Calculated effective electron mass and formation energy for crystals that contain arsenic

This covers 8 crystals that contain arsenic. For each one the table gives effective electron mass and formation energy, calculated with SG4 in VASP.

| crystal | structure | electron mass (mₑ) | formation energy (eV/atom) |
|---|---|---|---|
| Al6AsN5 | P31m | 0.259 | −1.07 |
| Al2AsN | Cm | 0.194 | −0.69 |
| Al4GaAs3N2 | I-4m2 | 0.158 | −0.34 |
| Al4GaSb2As3 | I-4m2 | 0.144 | −0.21 |
| Al6As5N | P31m | 0.134 | −0.44 |
| Al2SbAs | R3m | 0.097 | −0.16 |
| MgGeAs2 | I-42d | 0.069 | −0.19 |
| MgGeSbAs | I2_12_12_1 | 0.051 | −0.07 |

The highest formation energy in the table belongs to MgGeSbAs (−0.07 eV/atom). The lowest belongs to Al6AsN5 (−1.07 eV/atom). If you sort by formation energy, the effective electron mass mostly drops as you go. A higher formation energy tends to mean a smaller effective electron mass. It doesn't hold for every pair. Al4GaAs3N2 has a formation energy of −0.34 eV/atom and Al6As5N one of −0.44 eV/atom. Still, the effective electron mass of Al4GaAs3N2 (0.158 mₑ) is larger than that of Al6As5N (0.134 mₑ). Of these crystals, 4 contain nitrogen. Their mean formation energy is −0.64 eV/atom, against −0.16 eV/atom for the rest.